### Table of bulk modulus, elastic constant C11 and lattice parameter a for crystals of the CsCl type

Listed below are 7 crystals of the CsCl type. Their bulk modulus, elastic constant C11 and lattice parameter a were calculated in the unnamed code with r2SCAN. Mean atomic mass follows from the formula, not from the calculations.

```
crystal  bulk modulus (GPa)  mean atomic mass (u)  C11 (GPa)  a (Å)
LiMg                  26.69                  15.6      38.06   3.43
ZnCu                 134.86                  64.5     146.66   2.92
CaPd                  61.03                  73.2      82.02   3.50
ZnAg                 108.75                  86.6     118.31   3.14
MoSb                 173.11                 108.9     300.48   3.30
ZnAu                 135.70                 131.2     141.97   3.15
AuPd                 163.87                 151.7     171.32   3.19
```

Where bulk modulus is higher, elastic constant C11 is mostly higher as well. An exception is ZnAu: its bulk modulus is higher than that of ZnCu (135.70 GPa against 134.86 GPa), yet its elastic constant C11 is lower (141.97 GPa against 146.66 GPa). Going down the group in ZnCu 146.66 GPa, ZnAg 118.31 GPa, ZnAu 141.97 GPa, elastic constant C11 changes without a steady direction. The highest elastic constant C11 belongs to MoSb at 300.48 GPa, the lowest elastic constant C11 to LiMg at 38.06 GPa.